Calculated mean nearest-neighbour distance and density across crystals of space group Pmma

We computed mean nearest-neighbour distance and density with LDA in VASP for 7 crystals of space group Pmma, and the table gives the results.

| crystal | mean nearest-neighbour distance (Å) | density (g/cm³) |
|---|---|---|
| ZrAlPb2 | 2.98 | 9.640 |
| ZrTiGe2 | 2.68 | 7.012 |
| ZrPtSi2 | 2.55 | 8.955 |
| ZrTaSi4 | 2.53 | 6.967 |
| HfTaSi4 | 2.52 | 8.672 |
| TiTaSi4 | 2.49 | 6.698 |
| BaSrTi2O6 | 2.10 | 5.787 |

The density and the mean nearest-neighbour distance move in the same direction for most of these crystals, with a higher density generally meaning a larger mean nearest-neighbour distance. The tendency does not hold for ZrPtSi2 compared with ZrTiGe2. Although the density of ZrPtSi2 is higher, at 8.955 g/cm³ against 7.012 g/cm³, its mean nearest-neighbour distance of 2.55 Å is smaller than the 2.68 Å of ZrTiGe2. In the series TiTaSi4 2.49 Å, ZrTaSi4 2.53 Å, HfTaSi4 2.52 Å, only one element changes, moving down its group, but the mean nearest-neighbour distance does not change in one direction throughout.